### Calculated mean nearest-neighbour distance and lattice parameter c of crystals of space group P3 that contain oxygen

For 11 crystals of space group P3 that contain oxygen, the table gives mean nearest-neighbour distance and lattice parameter c. The values come from PBE calculations run in CP2K.

| crystal | mean nearest-neighbour distance (Å) | c (Å) |
|---|---|---|
| BaLi2MgAsPO8 | 1.82 | 7.343 |
| Li2MgPbAsPO8 | 1.80 | 7.216 |
| ZrSiGe2O8 | 1.72 | 9.575 |
| WSiGe2O8 | 1.72 | 10.305 |
| SiGe2SnO8 | 1.72 | 9.440 |
| TiSi2SnO8 | 1.71 | 9.506 |
| SiGe3O8 | 1.70 | 9.132 |
| WSi2GeO8 | 1.67 | 9.362 |
| Si3GeO8 | 1.63 | 8.787 |
| Si2SnCO8 | 1.55 | 8.666 |
| Si2GeCO8 | 1.54 | 8.450 |

Lattice parameter c does not follow mean nearest-neighbour distance in any clear way here. The 7 crystals that contain germanium have a mean lattice parameter c of 9.293 Å, the others one of 8.183 Å.